Lattice parameter a and formation energy in crystals with the half-Heusler structure

Calculations with AM05 in Quantum ESPRESSO 7.5 gave the lattice parameter a and formation energy of 9 crystals with the half-Heusler structure. The table shows the results. The formula alone gives the mean atomic mass. No calculation is needed for it.

```
crystal	mean atomic mass (u)	a (Å)	formation energy (eV/atom)
ZnHgAs	114	6.41	0.221
ZrCoBi	120	6.13	-0.456
ZrPdSi	75	6.03	-0.816
ZrCoSb	91	6.01	-0.786
VRuSb	91	5.97	-0.176
LiZnAs	49	5.88	-0.472
VFeBi	105	5.85	0.189
ZrCoAs	75	5.76	-0.899
VFeP	46	5.27	-0.792
```

The lowest formation energy belongs to ZrCoAs (-0.899 eV/atom). The highest belongs to ZnHgAs (0.221 eV/atom). The mean atomic mass tends to follow the formation energy. When the formation energy is higher, the mean atomic mass is mostly higher.

VFeBi and ZrCoBi go against this trend. VFeBi has the higher formation energy of the two, 0.189 eV/atom against -0.456 eV/atom. Yet its mean atomic mass is lower: 105 u against 120 u. VFeP and ZrCoAs also break the trend. VFeP has the higher formation energy, -0.792 eV/atom compared with -0.899 eV/atom. But its mean atomic mass, 46 u, is lower than the 75 u of ZrCoAs. Along ZrCoAs -0.899 eV/atom, ZrCoSb -0.786 eV/atom, ZrCoBi -0.456 eV/atom, only one element is replaced, each time by the next one down its group. Each step raises the formation energy.